Films that contain gallium: surface energy and mean nearest-neighbour distance

Here we compare 14 films that contain gallium by their surface energy and mean nearest-neighbour distance. All values come from calculations with MACE-MPA-0+D3(BJ) in MACE.

| crystal | crystal structure | film | surface energy (J/m²) | mean nearest-neighbour distance (Å) |
|---|---|---|---|---|
| ScAl3Ga2N6(010) | C2/m | 8.9 Å | 2.734 | 1.982 |
| GaAlN2(010) | Cm | 6.3 Å | 2.234 | 1.853 |
| Li3AlGa2O6(010) | C2/m | 8.6 Å | 1.981 | 1.946 |
| GaInO3(0001) | R-3 | 9.4 Å | 1.512 | 1.996 |
| AlGaO3(0001) | R-3 | 13.4 Å | 1.430 | 1.869 |
| GaP(110) | zinc blende | 7.7 Å | 0.994 | 2.334 |
| Al2GaAs2P(010) | Imm2 | 12.0 Å | 0.901 | 2.380 |
| Al4GaSb5(100) | Imm2 | 8.7 Å | 0.707 | 2.647 |
| GaInP2(11-20) | P3m1 | 4.0 Å | 0.707 | 2.356 |
| Al2GaSb3(11-20) | P3m1 | 8.8 Å | 0.697 | 2.645 |
| GaAlSb2(11-20) | R3m | 6.6 Å | 0.677 | 2.631 |
| Ga2InSbAs2(11-20) | P3m1 | 6.4 Å | 0.663 | 2.511 |
| Ga2SbP(100) | Pmn2_1 | 8.3 Å | 0.614 | 2.418 |
| GaInSb2(100) | Pmn2_1 | 6.6 Å | 0.548 | 2.687 |

When we move to crystals whose surface energy is higher, the mean nearest-neighbour distance mostly becomes smaller. Al4GaSb5(100) runs against this tendency: its surface energy is higher than that of Ga2SbP(100) (0.707 J/m² against 0.614 J/m²), yet its mean nearest-neighbour distance is larger (2.647 Å against 2.418 Å). The comparison of ScAl3Ga2N6(010) with AlGaO3(0001) shows the same kind of departure. With 2.734 J/m² against 1.430 J/m², ScAl3Ga2N6(010) has the higher surface energy, but its mean nearest-neighbour distance of 1.982 Å is larger than that of AlGaO3(0001), which is 1.869 Å. The mean nearest-neighbour distance ranges from 1.853 Å for GaAlN2(010) to 2.687 Å for GaInSb2(100).